For 17 crystals of two elements I ran r2SCAN-L calculations in VASP 6.6.1. The table gives the resulting density of states near the Fermi level and volume per atom.

| crystal | structure | DOS within 0.2 eV of the Fermi level (states/eV per atom) | volume per atom (Å³) |
|---|---|---|---|
| PdPt3 | Cmmm | 1.94 | 15.55 |
| NiPt | P4/mmm | 1.18 | 13.36 |
| Hf3Pt | Pm-3n | 1.11 | 19.58 |
| TaGe | rock salt | 0.62 | 18.07 |
| HfFe2 | cubic Laves | 0.59 | 14.19 |
| HfMo2 | cubic Laves | 0.53 | 18.02 |
| RuW | Cmmm | 0.48 | 15.03 |
| NbSi2 | Cmcm | 0.41 | 15.11 |
| PtGe2 | Pnnm | 0.38 | 18.12 |
| In3Cu2 | P-3m1 | 0.37 | 19.71 |
| Al5Ag | C2/m | 0.36 | 16.20 |
| CoSi2 | fluorite | 0.35 | 12.61 |
| Al2Cu | I4/mcm | 0.34 | 14.43 |
| AlCu3 | I4/mmm | 0.32 | 12.22 |
| InCu2 | C2/m | 0.26 | 15.33 |
| ZrSi2 | Cmcm | 0.25 | 16.81 |
| Ta2C | CdI2 type | 0.25 | 13.89 |

The volume per atom is largest for In3Cu2, with 19.71 Å³, and smallest for AlCu3, with 12.22 Å³. Sorting by volume per atom gives no clear order in the density of states near the Fermi level. For Hf3Pt and In3Cu2 the volume per atom is almost equal (19.58 Å³, 19.71 Å³). Their densities of states near the Fermi level differ clearly, 1.11 states/eV per atom and 0.37 states/eV per atom.